The following table holds volume per atom, minimum direct gap and density of 15 crystals of four elements, as computed with r2SCAN+SOC in the unnamed plane-wave code. Unlike the other columns, the mean atomic mass is read off the formula rather than computed.

```
crystal      structure  volume per atom (Å³)  minimum direct gap (eV)  density (g/cm³)  mean atomic mass (u)
MgPb5Te3Se3       P3m1                39.667                      1.0              5.9                 140.0
ZnPbSeS            R3m                28.333                      1.5              5.6                  95.9
BaHf2PbO6       P4/mmm                14.329                      3.1              9.2                  79.8
Ba2HfPbO6       P4/mmm                15.105                      1.2              8.3                  75.6
SrTaNO2         Pmc2_1                13.224                      1.6              7.9                  62.9
ZrZnSeC           P3m1                19.641                      0.9              5.2                  61.9
Ba2CaTeO6        Fm-3m                14.868                      4.2              6.0                  53.8
Sr2LiReO6        Fm-3m                12.079                      2.2              6.4                  46.4
KTi2BiO6         Fm-3m                11.809                      1.5              6.2                  44.0
Sr2TiSnO6        Fm-3m                12.646                      3.6              5.7                  43.8
ScIn2BN4          P3m1                13.126                      0.9              5.4                  42.7
LuScAs2O8        I-4m2                12.065                      4.6              5.7                  41.5
BaCaTi2O6        Fm-3m                12.122                      2.2              5.1                  36.9
K2InBO4          F-43m                15.865                      2.7              3.5                  33.5
K2GaBO4          F-43m                13.434                      4.2              3.4                  27.8
```

The density and the mean atomic mass tend to rise together here: a higher density usually comes with a higher mean atomic mass. Sr2LiReO6 and ZnPbSeS do not fit the tendency. With the higher density (6.4 g/cm³ against 5.6 g/cm³), Sr2LiReO6 still has the lower mean atomic mass (46.4 u against 95.9 u). ZnPbSeS is the less dense of the two although its atoms are heavier. They take up more room, 28.333 Å³ per atom against 12.079 Å³ for Sr2LiReO6, and since density is the mean atomic mass over the volume per atom, that accounts for it.